# Table of volume per atom and band gap for crystals that contain selenium

SIESTA calculations with LDA supplied the volume per atom and band gap of the 6 crystals that contain selenium tabulated below. Unlike the other columns, the mean atomic mass requires no calculation beyond the formula. As a rule, band gaps from LDA fall below the measured ones. Not all of these crystals need exist outside of calculations, since calculations of this kind do not show whether they can be made.

```
crystal             mean atomic mass (u)  volume per atom (Å³)  band gap (eV)
YSe (zinc blende)                   83.9                 30.78           0.00
GeSnTeSe (Pm)                       99.5                 26.41           0.16
Ga5SbTe7Se2 (P3m1)                 101.4                 25.42           0.00
MgZnSe2 (P6_3mc)                    61.9                 24.02           1.70
Re2TeSe3 (P3m1)                    122.8                 19.91           0.00
LiScCo4Se8 (F-43m)                  65.7                 18.43           0.43
```

Split by whether they contain tellurium, the crystals give mean band gaps of 0.05 eV for the 3 that do and 0.71 eV for the others. A larger band gap goes, on the whole, with a lower mean atomic mass. Against the trend, GeSnTeSe combines a larger band gap than YSe (0.16 eV versus 0.00 eV) with a higher mean atomic mass (99.5 u versus 83.9 u).